# Calculated mean nearest-neighbour distance and effective electron mass of crystals that contain magnesium

The values in the table below are the mean nearest-neighbour distance and effective electron mass of 8 crystals that contain magnesium, calculated with PBEsol using SIESTA.

```
crystal      structure  mean nearest-neighbour distance (Å)  electron mass (mₑ)
Mg3Hg2Te5        I-4m2                                 2.82                0.10
Mg2ZnCd2Te5        R3m                                 2.74                0.11
Mg5Te4Se           I-4                                 2.70                0.17
Mg3ZnGe2O8        R-3m                                 1.88                0.28
MgGeO3            C2/m                                 1.82                0.33
Mg3ZnSi2O8        R-3m                                 1.79                0.34
Cs2MgZnF6        Fm-3m                                 2.27                0.45
NaMgBO3           C2/c                                 1.69                0.46
```

- NaMgBO3 comes out with the largest effective electron mass in the table (0.46 mₑ), and Mg3Hg2Te5 with the smallest effective electron mass (0.10 mₑ).
- The mean nearest-neighbour distance and the effective electron mass broadly run against each other here, so that a larger mean nearest-neighbour distance usually comes with a smaller effective electron mass.
- Cs2MgZnF6 and MgGeO3 go against the trend. With a mean nearest-neighbour distance of 2.27 Å, Cs2MgZnF6 lies above MgGeO3 at 1.82 Å, while its effective electron mass is larger, at 0.45 mₑ against 0.33 mₑ.
- Among the crystals that contain tellurium, of which there are 3, the mean effective electron mass comes to 0.13 mₑ. The other crystals have a mean of 0.37 mₑ.